**Crystals with the Heusler structure, calculated lattice parameter a and density**

Calculations with BEEF-vdW in VASP gave the lattice parameter a and density of 15 crystals with the Heusler structure, which are listed here. No calculation is involved in the mean atomic mass, which is determined by the formula.

| crystal | a (Å) | mean atomic mass (u) | density (g/cm³) |
|---|---|---|---|
| TaInRu2 | 6.39 | 124.5 | 12.67 |
| CuPd2Sn | 6.38 | 98.8 | 10.10 |
| InCuPd2 | 6.38 | 97.8 | 10.02 |
| TiTaRu2 | 6.27 | 107.7 | 11.62 |
| TaAlRu2 | 6.19 | 102.5 | 11.46 |
| CuPd2Ge | 6.17 | 87.3 | 9.88 |
| TaCuRu2 | 6.16 | 111.7 | 12.68 |
| FeCo2Pb | 6.15 | 95.2 | 10.87 |
| AlCuPd2 | 6.11 | 75.8 | 8.84 |
| InFeCo2 | 6.00 | 72.1 | 8.86 |
| AlFe2Sn | 6.00 | 64.3 | 7.91 |
| V2CrFe | 5.77 | 52.4 | 7.25 |
| GaFeCo2 | 5.73 | 60.9 | 8.58 |
| ZnFeCo2 | 5.73 | 59.8 | 8.46 |
| TiFe2Si | 5.69 | 46.9 | 6.77 |

As a rule, though with exceptions, the crystals with a larger lattice parameter a also have a higher mean atomic mass. InCuPd2 and TaCuRu2 run against this tendency: InCuPd2 has the larger lattice parameter a (6.38 Å against 6.16 Å), yet its mean atomic mass is lower (97.8 u against 111.7 u). The 7 crystals that contain iron have a mean lattice parameter a of 5.87 Å, the others one of 6.26 Å.